I ran PBEsol calculations in the unnamed plane-wave code for 14 barium vacancies. The table gives the resulting maximum shift of a host atom and outward shift of the neighbours for each of them.

| crystal | crystal structure | defect | max. shift of a host atom (Å) | mean outward shift of neighbours (Å) |
|---|---|---|---|---|
| Ba2CoO4 | Pnma | Ba vacancy (9-fold site), cell of 27 atoms | 0.40 | 0.11 |
| BaMnO3 | cubic perovskite | Ba vacancy, cell of 39 atoms | 0.09 | 0.02 |
| BaRuO3 | P6_3/mmc | Ba vacancy (site 2 of 2), cell of 39 atoms | 0.14 | 0.02 |
| BaNb2PbO6 | P4/mmm | Ba vacancy, cell of 39 atoms | 0.28 | 0.05 |
| BaTiO3 | P4mm | Ba vacancy, cell of 29 atoms | 0.10 | 0.04 |
| Ba2TaAlO6 | Fm-3m | Ba vacancy, cell of 39 atoms | 0.09 | 0.03 |
| BaInBO3F2 | P-62c | Ba vacancy, cell of 47 atoms | 0.25 | 0.13 |
| Ba2TaSnO6 | P4/mmm | Ba vacancy (site 2 of 3), cell of 39 atoms | 0.09 | 0.03 |
| Ba2NaTa3O9 | P-3m1 | Ba vacancy, cell of 29 atoms | 0.24 | 0.02 |
| BaCaAu2Sb2 | P-3m1 | Ba vacancy, cell of 23 atoms | 0.08 | -0.02 |
| Ba6NO3F2 | C2/m | Ba vacancy (site 2 of 2), cell of 35 atoms | 0.40 | 0.28 |
| Ba2CaWO6 | I4/m | Ba vacancy, cell of 39 atoms | 0.27 | 0.14 |
| Ba2ZrSnO6 | P4/mmm | Ba vacancy, cell of 29 atoms | 0.14 | 0.10 |
| Ba2ZrTiO6 | Fm-3m | Ba vacancy, cell of 29 atoms | 0.09 | 0.06 |

As a rule, where the outward shift of the neighbours is larger, the maximum shift of a host atom is larger too. There are exceptions, such as the Ba vacancy in Ba2ZrTiO6 and the Ba vacancy in Ba2NaTa3O9: the Ba vacancy in Ba2ZrTiO6 has the larger outward shift of the neighbours (0.06 Å against 0.02 Å), yet its maximum shift of a host atom is smaller (0.09 Å against 0.24 Å). Of all entries, the Ba vacancy in Ba6NO3F2 has the largest outward shift of the neighbours, at 0.28 Å, and the Ba vacancy in BaCaAu2Sb2 the smallest, at -0.02 Å.